Density and volume per atom of crystals of space group Imm2

The table lists density and volume per atom for 12 crystals of space group Imm2, all computed with PET-OMAD-S in UPET 0.3.1.

| crystal | density (g/cm³) | volume per atom (Å³) |
|---|---|---|
| Si3C2 | 3.00 | 11.98 |
| Ga3In2As5 | 5.44 | 24.82 |
| Na2Bi2SeS3 | 5.60 | 23.69 |
| TaNbAsP | 9.64 | 16.35 |
| ZrTiNbN3 | 7.18 | 10.56 |
| Zn3SO2 | 5.18 | 13.89 |
| Si2Ge4Sn3C | 5.34 | 22.21 |
| Cu2GeSe3 | 5.72 | 21.14 |
| Cu2GeS3 | 4.57 | 17.93 |
| Si4Ge2SnC3 | 4.59 | 14.91 |
| Mg4Te2SeS | 4.29 | 22.44 |
| SrCaTa2O6 | 7.75 | 12.55 |

The volume per atom says little about the density here. Mean atomic mass in u divided by volume per atom in Å³, times 1.6605, gives the density in g/cm³. The largest volume per atom belongs to Ga3In2As5 (24.82 Å³) and the smallest to ZrTiNbN3 (10.56 Å³). Calculations like these don't show whether all of these crystals can be made, and some exist only on paper.